# Calculated densities of states near the Fermi level of crystals of three elements

What follows is a table of densities of states near the Fermi level for 10 crystals of three elements, computed with VASP 6.6.1 at the BLYP level. The calculations start from crystal structures that had previously been relaxed with r2SCAN. The mean atomic mass is included for reference and comes from the formula, not from the calculations.

| crystal | structure | DOS within 0.2 eV of the Fermi level (states/eV per atom) | mean atomic mass (u) |
|---|---|---|---|
| SrPdP | P6_3/mmc | 0.595 | 75 |
| TiCrC2 | R-3m | 0.538 | 31 |
| VWN2 | Imm2 | 0.526 | 66 |
| NiPd5C2 | C2 | 0.450 | 77 |
| AuPd5C2 | C2 | 0.331 | 94 |
| Al5CuPt | Cm | 0.327 | 56 |
| CuAgSn | I4/mmm | 0.318 | 97 |
| Al6CuRu2 | C2/m | 0.203 | 48 |
| GeSn5C4 | R3m | 0.133 | 71 |
| Si2GeSn2 | Imm2 | 0.060 | 73 |

The density of states near the Fermi level is highest for SrPdP, with 0.595 states/eV per atom, and lowest for Si2GeSn2, with 0.060 states/eV per atom. In this table, the mean atomic mass and the density of states near the Fermi level show no clear relation to each other. The 3 crystals that contain tin have a mean density of states near the Fermi level of 0.170 states/eV per atom, compared with 0.424 states/eV per atom for the rest.